Crystals with the wurtzite structure: minimum direct gaps

For 11 crystals with the wurtzite structure, minimum direct gaps were computed. The method was r2SCAN, and the program was VASP. The table shows the results. These calculations start from structures relaxed with another method, PBEsol. The column for mean atomic mass is not a result of the calculations. It is taken from the formula.

```
crystal	mean atomic mass (u)	minimum direct gap (eV)
InSb	118.3	0.2
CdSe	95.7	1.2
InAs	94.9	0.2
AgBr	93.9	1.5
MgTe	76.0	3.2
AlSb	74.4	1.4
SiSn	73.4	0.4
CdS	72.2	1.7
AgCl	71.7	1.6
AlAs	51.0	2.3
MgO	20.2	4.1
```

A higher mean atomic mass mostly goes with a smaller minimum direct gap. AgBr and SiSn break the trend. The mean atomic mass is higher for AgBr (93.9 u) than for SiSn (73.4 u). The minimum direct gap is larger for AgBr (1.5 eV) than for SiSn (0.4 eV). A further exception follows. MgTe has a higher mean atomic mass than AgCl (76.0 u against 71.7 u). Its minimum direct gap is larger (3.2 eV against 1.6 eV).